Table of Poisson's ratio, Young's modulus and volume per atom for crystals that contain tin

Here we look at 9 crystals that contain tin. The table shows their Poisson's ratio, Young's modulus and volume per atom. We calculated these values with SevenNet-l3i5, using SevenNet.

```
crystal      structure  Poisson's ratio  Young's modulus (GPa)  volume per atom (Å³)
NiSnO3             R3c           0.3151                    179                  11.4
W3GeSn2O15          Cm           0.3463                    132                  12.7
Ni3Sn       Cu3Au type           0.3376                    158                  12.9
Si3SnC2           P321           0.3039                    135                  14.9
Ag3Pd3Sn2         Pmm2           0.4011                     68                  17.7
Ga2Pd3Sn2           Cm           0.4135                     44                  19.4
SiGe3Sn2            Cm           0.3310                     59                  26.5
Sn2Se3S           R-3m           0.2873                     37                  27.5
SnTe2            Fd-3m           0.3406                     16                  35.5
```

We looked for a connection between the Young's modulus and the Poisson's ratio. In this table, none is clearly visible. Let us start with the Poisson's ratio. Ga2Pd3Sn2 has the highest Poisson's ratio in the table, at 0.4135. Sn2Se3S has the lowest, at 0.2873.